Results on density of states near the Fermi level, outward shift of the neighbours, defect formation energy and maximum shift of a host atom for point defects in crystals that contain carbon

Below are the density of states near the Fermi level, outward shift of the neighbours, defect formation energy and maximum shift of a host atom of 6 point defects in crystals that contain carbon. All values come from r2SCAN calculations run in VASP 6.6.1.

\begin{tabular}{lrrrrrr}
\hline
crystal & crystal structure & defect & DOS within 0.4 eV of the Fermi level (states/eV per atom) & mean outward shift of neighbours (Å) & defect formation energy (eV) & max. shift of a host atom (Å) \\
\hline
Ti8C5 & R-3m & Ti vacancy (3-fold site), cell of 25 atoms & 0.57 & 0.086 & 4.594 & 0.09 \\
TiAlWC & P-6m2 & W-on-Ti antisite, cell of 32 atoms & 0.44 & 0.010 & 1.548 & 0.02 \\
MoSi2C3 & P3m1 & C vacancy (site 5 of 6), cell of 47 atoms & 0.25 & -0.255 & 0.409 & 0.28 \\
Hf2TiC2N & I4mm & Hf vacancy (next to 5 C and 1 N), cell of 29 atoms & 0.24 & 0.072 & 7.530 & 0.15 \\
Si4Ge2SnC3 & P3m1 & Si-on-Ge antisite (3-fold site), cell of 30 atoms & 0.11 & -0.025 & -0.214 & 0.04 \\
Si3GeSnC3 & Cm & Ge vacancy, cell of 31 atoms & 0.10 & -0.178 & 1.863 & 0.32 \\
\hline
\end{tabular}

Looking across the table, defect formation energy and outward shift of the neighbours tend to rise together, although the trend is not strict. Against this trend, the C vacancy in MoSi2C3 has a higher defect formation energy than the Si-on-Ge antisite in Si4Ge2SnC3 (0.409 eV and -0.214 eV), but its outward shift of the neighbours of -0.255 Å is smaller than the -0.025 Å of the Si-on-Ge antisite in Si4Ge2SnC3. Taking the 3 crystals that contain titanium separately, their mean defect formation energy is 4.557 eV, and that of the others 0.686 eV.

The defects are neutral, and their energies are for atoms exchanged with the pure elements.